Calculations with PBE0, carried out in VASP 6.6.1, yielded the minimum direct gaps of the 6 crystals of the ReO3 type shown in the table. The structures used had been relaxed beforehand with PBEsol. Unlike the other columns, the mean atomic mass is derived directly from the formula rather than calculated.

```
crystal  mean atomic mass (u)  minimum direct gap (eV)
BiF3                       66                      4.9
InF3                       43                      7.6
LuF3                       58                      9.7
ScF3                       25                     10.1
YF3                        36                     10.5
AlF3                       21                     11.6
```

The largest minimum direct gap in the table is found for AlF3 (11.6 eV), the smallest for BiF3 (4.9 eV). In most cases, the mean atomic mass is lower where the minimum direct gap is larger. An exception is formed by LuF3 and InF3: LuF3 has the larger minimum direct gap (9.7 eV against 7.6 eV), yet its mean atomic mass is higher (58 u against 43 u).